# Sheets that contain sulfur and their ionisation energy, electron affinity and minimum direct gap

This table covers 13 sheets that contain sulfur. For each, it gives the ionisation energy, electron affinity and minimum direct gap. We calculated them with LDA in GPAW 26.7.0. These calculations start from structures relaxed beforehand with rev-vdW-DF2.

| crystal | form | ionisation energy (eV) | electron affinity (eV) | minimum direct gap (eV) |
|---|---|---|---|---|
| CdSnP2S6 | 2 layers | 5.69 | 4.19 | 1.7 |
| SnPS3 | single layer | 5.80 | 4.20 | 1.7 |
| WMoS4 | single layer | 6.07 | 4.32 | 1.8 |
| WS2 | 5 layers | 5.41 | 4.36 | 1.8 |
| Sn2SbS2I3 | 2 layers | 5.30 | 4.48 | 0.8 |
| MoS2 | 5 layers | 5.58 | 4.64 | 1.7 |
| PtSeS | single layer | 6.08 | 4.68 | 1.6 |
| Mo2SeS3 | 2 layers | 5.94 | 4.71 | 1.5 |
| PdS2 | 2 layers | 5.47 | 4.94 | 1.1 |
| PtS2 | 3 layers | 5.74 | 5.17 | 1.0 |
| PtSnS4 | single layer | 6.26 | 5.17 | 1.6 |
| GaSBr | single layer | 6.56 | 5.25 | 1.4 |
| Sc2Ge2S5 | single layer | 6.29 | 5.30 | 1.0 |

Of all crystals here, Sc2Ge2S5 has the largest electron affinity, with 5.30 eV. At the other end is CdSnP2S6, with 4.19 eV. The electron affinity and the minimum direct gap tend to move in opposite directions. A larger electron affinity usually goes with a smaller minimum direct gap. An exception is PtSnS4. Its electron affinity of 5.17 eV is larger than the 4.48 eV of Sn2SbS2I3. Its minimum direct gap of 1.6 eV is larger than the 0.8 eV of Sn2SbS2I3. The mean electron affinity is 5.01 eV for the 3 crystals that contain platinum. It is 4.64 eV for the remaining ones.